### Elastic constant C44, elastic constant C13 and density computed for crystals of four elements

This file covers 7 crystals of four elements. Their elastic constant C44, elastic constant C13 and density are results of calculations with PET-OMAD-S in UPET, not measured values.

| crystal | structure | C44 (GPa) | C13 (GPa) | density (g/cm³) |
|---|---|---|---|---|
| Ga4AsPN2 | P-42m | 74.0 | 72 | 5.398 |
| Li4HgRh2Si | R3m | 18.5 | 49 | 7.156 |
| Mg2Hg2SeS3 | P3m1 | 12.4 | 38 | 5.241 |
| HfTi3WC5 | R3m | 191.2 | 163 | 9.042 |
| TaNb4CN4 | P3m1 | 164.5 | 157 | 9.558 |
| Nb2VCN2 | I4mm | 116.9 | 118 | 7.566 |
| ZnInBiTe | R3m | 15.2 | 23 | 6.498 |

- In general, a higher elastic constant C44 is accompanied by a higher density, with some exceptions.
- The tendency does not hold for Ga4AsPN2 and Li4HgRh2Si. Although the elastic constant C44 of Ga4AsPN2 is higher (74.0 GPa compared with 18.5 GPa), its density, 5.398 g/cm³, is lower than that of Li4HgRh2Si, 7.156 g/cm³.
- TaNb4CN4 shows the highest density in the set, 9.558 g/cm³, while Mg2Hg2SeS3 shows the lowest, 5.241 g/cm³.